**Formation energy and maximum zone-centre phonon frequency without LO shift for a set of crystals that contain arsenic**

Calculations with UPET at the PET-OMAD-S level have now been completed for 7 crystals that contain arsenic, and the table gives their formation energy and maximum zone-centre phonon frequency without LO shift. The mean atomic mass is not a calculated result but follows from the formula.

```
crystal                formation energy (eV/atom)  max. phonon at Γ, no LO shift (cm⁻¹)  mean atomic mass (u)
Al5Sb4As (R3m)                              -0.16                                   346                 69.69
NaSrAs (half-Heusler)                       -0.84                                   157                 61.84
AlGa4As5 (R3m)                              -0.33                                   362                 68.05
In5As2P3 (R3m)                              -0.20                                   323                 81.69
GaIn3As2P2 (Pmm2)                           -0.22                                   325                 78.25
Al5SbAs2P2 (I-4m2)                          -0.39                                   418                 46.85
InAs (wurtzite)                             -0.19                                   209                 94.87
```

For formation energy, the range runs from -0.84 eV/atom for NaSrAs up to -0.16 eV/atom for Al5Sb4As. With some exceptions, the crystals whose formation energy is higher also show a higher mean atomic mass.

The trend does not hold for Al5Sb4As and In5As2P3. Although Al5Sb4As has the higher formation energy (-0.16 eV/atom against -0.20 eV/atom), its mean atomic mass is lower: 69.69 u against 81.69 u. For the rest of the table the mean formation energy is -0.43 eV/atom, whereas the 3 crystals that contain indium average -0.20 eV/atom.